In this example, 10 crystals of space group P-4 are compared. Their density and lattice parameter a were calculated with SevenNet-0, using SevenNet.

| crystal | density (g/cm³) | a (Å) |
|---|---|---|
| La3Sc2Al2BiO12 | 6.55 | 5.55 |
| InCuSeS | 5.12 | 5.71 |
| LiI3O8 | 4.51 | 7.93 |
| NaLiI6O16 | 4.37 | 8.08 |
| NaI3O8 | 4.24 | 8.26 |
| ZrSnSe2S2 | 3.63 | 6.13 |
| Mg5Cd3S8 | 3.07 | 5.78 |
| Si6GeCO16 | 2.51 | 6.87 |
| Ti3SnO8 | 2.19 | 5.89 |
| TiSi3O8 | 1.97 | 5.32 |

From these values, no clear connection between density and lattice parameter a can be drawn. The density ranges from 1.97 g/cm³ for TiSi3O8 to 6.55 g/cm³ for La3Sc2Al2BiO12.